### Results for manganese-doped crystals that contain titanium: substitution energy, density of states near the Fermi level, distance to the site's neighbours and change in volume per atom

Calculations with r2SCAN in the unnamed code gave the substitution energy, density of states near the Fermi level, distance to the site's neighbours and change in volume per atom of 12 manganese-doped crystals that contain titanium. These values are collected in the table.

| crystal | crystal structure | defect | substitution energy (eV) | DOS within 0.4 eV of the Fermi level (states/eV per atom) | mean distance to neighbours (Å) | change in volume (%) |
|---|---|---|---|---|---|---|
| TiPt3 | Cu3Au type | Mn-doped, cell of 32 atoms | 0.3 | 0.57 | 2.75 | -0.3 |
| TiAu2 | I4/mmm | Mn-doped, cell of 27 atoms | 0.5 | 0.50 | 2.83 | -0.1 |
| TiAg | P4/nmm | Mn-doped, cell of 32 atoms | 0.6 | 0.54 | 2.85 | -0.3 |
| Ti | P6/mmm | Mn-doped, cell of 36 atoms | 0.6 | 1.06 | 2.80 | -0.7 |
| ZrTiH2 | Pmmm | Mn-doped, cell of 32 atoms | 0.7 | 0.46 | 1.89 | 0.2 |
| Ti3Al8W | Amm2 | Mn-doped, cell of 36 atoms | 1.0 | 0.47 | 2.79 | -0.5 |
| Ti3VAl2C2 | P3m1 | Mn-doped, cell of 32 atoms | 1.5 | 0.41 | 2.10 | -0.7 |
| Ti2NbSi2 | P4/mbm | Mn-doped, cell of 30 atoms | 1.7 | 0.49 | 2.58 | -0.4 |
| Ti2O3 | R-3c | Mn-doped, cell of 40 atoms | 1.9 | 0.38 | 2.13 | 0.3 |
| TiS | WC type | Mn-doped, cell of 36 atoms | 2.0 | 0.31 | 2.52 | 0.5 |
| ZrTi2N3 | I4/mmm | Mn-doped, cell of 30 atoms | 2.5 | 0.36 | 2.24 | 0.5 |
| TiC | rock salt | Mn-doped, cell of 32 atoms | 2.6 | 0.14 | 2.13 | -0.8 |

In most pairs of crystals, the one with the higher substitution energy has the lower density of states near the Fermi level. Check Mn-doped Ti2NbSi2 and Mn-doped ZrTiH2 for yourself. Mn-doped Ti2NbSi2 has the higher substitution energy (1.7 eV, against 0.7 eV for Mn-doped ZrTiH2), yet its density of states near the Fermi level (0.49 states/eV per atom) is higher than that of Mn-doped ZrTiH2 (0.46 states/eV per atom). The density of states near the Fermi level ranges from 0.14 states/eV per atom for Mn-doped TiC to 1.06 states/eV per atom for Mn-doped Ti.

No charged defects are included. The energies are for atom exchange with the pure elements.